# Memo on volume per atom and lattice parameter c of crystals of space group P2_1 that contain sulfur

The volume per atom and lattice parameter c of 11 crystals of space group P2_1 that contain sulfur are tabulated below. I obtained them from calculations with PET-MAD-S 1.6, carried out in UPET 0.3.1.

```
crystal     volume per atom (Å³)  c (Å)
In4TeS3                   27.103  6.394
KAgGeS3                   25.461  7.564
Na5InSe2S2                24.746  7.924
NaAgGeS3                  23.735  7.280
Zr2Se3S                   23.151  6.699
LiAgGeS3                  21.394  6.868
Ru2Sb2TeS                 20.522  6.473
Hf2S3O                    18.761  6.546
Ir2SbAsS2                 17.635  5.966
Ru2PS2Br                  16.399  5.889
Co2SbAsS2                 15.551  5.721
```

No crystal in the table exceeds Na5InSe2S2 in lattice parameter c (7.924 Å), and none falls below Co2SbAsS2 (5.721 Å). Sorting the table by lattice parameter c puts most crystals in a similar order by volume per atom, so a larger lattice parameter c usually means a larger volume per atom.

I find that LiAgGeS3 and In4TeS3 break the tendency. LiAgGeS3 has the larger lattice parameter c (6.868 Å to 6.394 Å), while its volume per atom, 21.394 Å³, is smaller than that of In4TeS3, 27.103 Å³. Crystals that contain antimony (3 of them) average 6.053 Å in lattice parameter c, while the remaining ones average 6.896 Å. Whether all of these crystals can actually be made is not something these calculations show. Some of them exist only on paper.